**Point defects in crystals that contain magnesium: maximum shift of a host atom, outward shift of the neighbours and defect formation energy**

Here we collect 11 point defects in crystals that contain magnesium. For each one the table gives the maximum shift of a host atom, outward shift of the neighbours and defect formation energy, calculated with PET-OMat-S using UPET 0.3.1.

| crystal | crystal structure | defect | max. shift of a host atom (Å) | mean outward shift of neighbours (Å) | defect formation energy (eV) |
|---|---|---|---|---|---|
| Mg2ZnO3 | P-3m1 | Zn-on-Mg antisite, cell of 24 atoms | 0.03 | 0.027 | 2.81 |
| MgZn2O3 | P3m1 | Mg-on-Zn antisite (site 1 of 2), +0.75% biaxial strain in the (0001) plane, cell of 24 atoms | 0.03 | −0.017 | −2.36 |
| MgAl3 | Cmmm | Al-on-Mg antisite, cell of 32 atoms | 0.04 | −0.032 | −0.12 |
| MgCdSeS | P3m1 | Mg-on-Cd antisite, cell of 36 atoms | 0.08 | −0.081 | −1.39 |
| Ba3MgTaNbO9 | P3m1 | Ba vacancy (site 2 of 3), cell of 29 atoms | 0.08 | 0.029 | 8.19 |
| Mg3CdO4 | Pm-3m | Mg-on-Cd antisite, cell of 32 atoms | 0.12 | −0.116 | −4.39 |
| Mg4Si3SnN8 | C2 | Mg vacancy (site 3 of 3), cell of 31 atoms | 0.15 | 0.081 | 5.92 |
| MgZn3O4 | P3m1 | Zn vacancy (site 1 of 3), cell of 31 atoms | 0.23 | 0.177 | 5.36 |
| Mg3Cu2As2Te | P4/mmm | Cu vacancy, cell of 31 atoms | 0.34 | −0.043 | −0.21 |
| Mg3Sb2 | P-3m1 | Sb vacancy, −1.5% biaxial strain in the (0001) plane, cell of 44 atoms | 0.56 | −0.015 | 0.77 |
| MgCdSe2 | R3m | Se vacancy (next to 3 Cd and 1 Mg), cell of 27 atoms | 0.59 | −0.285 | 2.75 |

If you compare pairs of crystals, the one with the higher defect formation energy mostly also has the larger outward shift of the neighbours. An example that breaks the pattern: the Se vacancy in MgCdSe2 (defect formation energy 2.75 eV, outward shift of the neighbours −0.285 Å) and the Mg-on-Zn antisite in MgZn2O3 (defect formation energy −2.36 eV, outward shift of the neighbours −0.017 Å). Although the defect formation energy of the Se vacancy in MgCdSe2 is higher, its outward shift of the neighbours is smaller. The 3 crystals that contain cadmium have a mean outward shift of the neighbours of −0.161 Å. For the others the mean is 0.026 Å. For the defect energies, atoms are exchanged with the pure elements, and the defects are neutral.